### Densities of states near the Fermi level across crystals of two elements

Here are 10 crystals of two elements with their densities of states near the Fermi level. The values come from optB88-vdW calculations run in SIESTA 5.4.2. The atomic positions and cells were relaxed with PBEsol first, and the calculations here were run on those structures. The mean atomic mass column comes straight from the formula, not from the calculations.

| crystal | structure | mean atomic mass (u) | DOS within 0.2 eV of the Fermi level (states/eV per atom) |
|---|---|---|---|
| CoPd | Pmmm | 82.68 | 0.94 |
| IrRu5 | P-6m2 | 116.26 | 0.82 |
| RhRu5 | P-6m2 | 101.38 | 0.89 |
| La3Mg | Cu3Au type | 110.26 | 1.26 |
| Nb3Co | Pm-3n | 84.41 | 0.91 |
| Nb3Ir | Pm-3n | 117.73 | 0.71 |
| CrP | Pnma | 41.48 | 0.80 |
| TaW7 | P2/m | 183.48 | 0.42 |
| MgCu2 | cubic Laves | 50.47 | 0.39 |
| CoRu5 | P-6m2 | 94.05 | 0.92 |

The density of states near the Fermi level and the mean atomic mass don't appear to be related in any obvious way here. The density of states near the Fermi level ranges from 0.39 states/eV per atom for MgCu2 up to 1.26 states/eV per atom for La3Mg. For CoRu5 0.92 states/eV per atom, RhRu5 0.89 states/eV per atom, IrRu5 0.82 states/eV per atom, where only one element is replaced by the next one down its group, the density of states near the Fermi level decreases steadily.